Table of lattice parameter a and Young's modulus: crystals of space group P-6m2 that contain bismuth

For 11 crystals of space group P-6m2 that contain bismuth, the lattice parameter a and Young's modulus were calculated with PBEsol using VASP, and the table gives the results.

| crystal | a (Å) | Young's modulus (GPa) |
|---|---|---|
| ScAlBi2O6 | 3.5744 | 132.25 |
| InNi3Bi | 4.2500 | 118.54 |
| GaInBi2O6 | 3.6751 | 117.41 |
| Ni2BiAs | 3.8064 | 95.30 |
| Cu2SnBi | 4.2317 | 90.85 |
| Ba2Ag2BiAs | 4.7592 | 67.15 |
| K2Be2BiAs | 4.1033 | 59.94 |
| Au2SnBi | 4.4611 | 58.54 |
| CuAgBi2O4 | 3.6767 | 51.70 |
| BaLiBi | 4.8570 | 48.38 |
| Na6BiSb | 5.3580 | 29.74 |

Of all entries, ScAlBi2O6 reaches the highest Young's modulus (132.25 GPa) and Na6BiSb the lowest (29.74 GPa). In most pairs, the crystal with the larger lattice parameter a has the lower Young's modulus. Compare InNi3Bi with CuAgBi2O4: the lattice parameter a is 4.2500 Å against 3.6767 Å, while the Young's modulus is 118.54 GPa against 51.70 GPa, so InNi3Bi has the higher Young's modulus despite the larger lattice parameter a.